# Data set on crystals of space group R-3m: elastic constant C33 and elastic constant C13

In the table, 7 crystals of space group R-3m are listed together with their elastic constant C33 and elastic constant C13, obtained from PET-OMAD-S calculations performed in UPET 0.3.1. Unlike the other columns, the mean atomic mass is obtained directly from the composition.

| crystal | mean atomic mass (u) | C33 (GPa) | C13 (GPa) |
|---|---|---|---|
| InWO2 | 82.66 | 71.47 | -23.14 |
| In2O3 | 55.53 | 7.52 | -0.34 |
| P | 30.97 | 97.32 | 23.84 |
| TlBiSe2 | 142.83 | 48.67 | 30.70 |
| YSc3Sb4 | 88.85 | 97.63 | 50.79 |
| MgCN2 | 16.08 | 371.22 | 62.91 |
| TiAlC2 | 24.72 | 356.19 | 179.03 |

The lowest elastic constant C33 was calculated for In2O3, 7.52 GPa, whereas MgCN2 reaches the highest elastic constant C33 in the set, 371.22 GPa. In general, the elastic constant C13 is higher where the elastic constant C33 is higher. A counterexample is InWO2, whose elastic constant C33 (71.47 GPa) is higher than that of In2O3 (7.52 GPa) but whose elastic constant C13 (-23.14 GPa) is lower than the value for In2O3 (-0.34 GPa).